Overview of effective hole mass and band gap in crystals that contain oxygen

For 17 crystals that contain oxygen, the table gives the effective hole mass and band gap calculated with RPBE in VASP. Relaxation of the structures had been done with PBEsol in advance. As with all such calculations, the results say nothing about whether every crystal here can be made, and some are only on paper.

<table>
<tr><th>crystal</th><th>hole mass (mₑ)</th><th>band gap (eV)</th></tr>
<tr><td>Ca2GeO4 (P2_1/c)</td><td>7.468</td><td>4.3</td></tr>
<tr><td>Sn2Sb2O7 (Fd-3m)</td><td>2.724</td><td>2.1</td></tr>
<tr><td>ZnCdSn2O6 (R3)</td><td>2.625</td><td>1.4</td></tr>
<tr><td>Ce3ZrO8 (Pm-3m)</td><td>2.376</td><td>2.0</td></tr>
<tr><td>PtGeO3 (Cc)</td><td>1.857</td><td>0.4</td></tr>
<tr><td>ZnCdSnO4 (Pmc2_1)</td><td>1.849</td><td>0.9</td></tr>
<tr><td>Hf2Sb2O7 (Fd-3m)</td><td>1.832</td><td>2.3</td></tr>
<tr><td>LaScHf2O7 (C2)</td><td>1.671</td><td>4.4</td></tr>
<tr><td>AlBiO3 (R3c)</td><td>1.619</td><td>3.0</td></tr>
<tr><td>TiNi4SiO8 (F-43m)</td><td>1.619</td><td>1.0</td></tr>
<tr><td>CeZr3O8 (Pm-3m)</td><td>1.603</td><td>2.1</td></tr>
<tr><td>TiSiGeSnO8 (Imm2)</td><td>1.595</td><td>1.9</td></tr>
<tr><td>TiO2 (Pbca)</td><td>1.499</td><td>2.4</td></tr>
<tr><td>SiGeSnPbO8 (Imm2)</td><td>1.496</td><td>0.6</td></tr>
<tr><td>Si2GeSnO8 (Pm)</td><td>1.421</td><td>2.4</td></tr>
<tr><td>Ba3Nb2PbO9 (P6_3/mmc)</td><td>0.940</td><td>2.7</td></tr>
<tr><td>Ca6SeSO4 (P-3m1)</td><td>0.582</td><td>1.2</td></tr>
</table>

The largest effective hole mass in the table belongs to Ca2GeO4 (7.468 mₑ), the smallest to Ca6SeSO4 (0.582 mₑ). Effective hole mass shows no clear dependence on band gap here.